# Densities of states near the Fermi level of crystals that contain scandium

We calculated the densities of states near the Fermi level of 12 crystals that contain scandium with LDA in FLEUR, and the results are listed below. All calculations start from crystal structures relaxed with PBEsol. We did not calculate the mean atomic mass. It is simply worked out from the chemical formula.

```
crystal	structure	DOS within 0.2 eV of the Fermi level (states/eV per atom)	mean atomic mass (u)
LaScGe	I4/mmm	1.29	85
Sc4CdPb	P-6m2	1.42	83
Sc2AlAuGe2	Pmm2	0.45	77
Sc3TlB	Pm-3m	1.06	70
Sc6RhTe2	P-62m	1.14	70
Sc6GaTe2	P-62m	1.23	66
Sc2Ni2Sn	P4/mbm	0.65	65
Sc6NiTe2	P-62m	1.31	65
ScFeS3	cubic perovskite	0.99	39
YSc2N3	I4/mmm	0.03	37
ScAl3	Cu3Au type	0.33	31
ScTi3C4	Cmmm	0.27	30
```

Of all the crystals in the table, Sc4CdPb has the highest density of states near the Fermi level at 1.42 states/eV per atom, while YSc2N3 has the lowest density of states near the Fermi level at 0.03 states/eV per atom. On the whole, crystals with a higher mean atomic mass also have a higher density of states near the Fermi level, though not every pair follows this. Not every crystal fits, though. Sc2AlAuGe2 has a higher mean atomic mass than Sc6NiTe2 (77 u against 65 u), yet a lower density of states near the Fermi level (0.45 states/eV per atom against 1.31 states/eV per atom).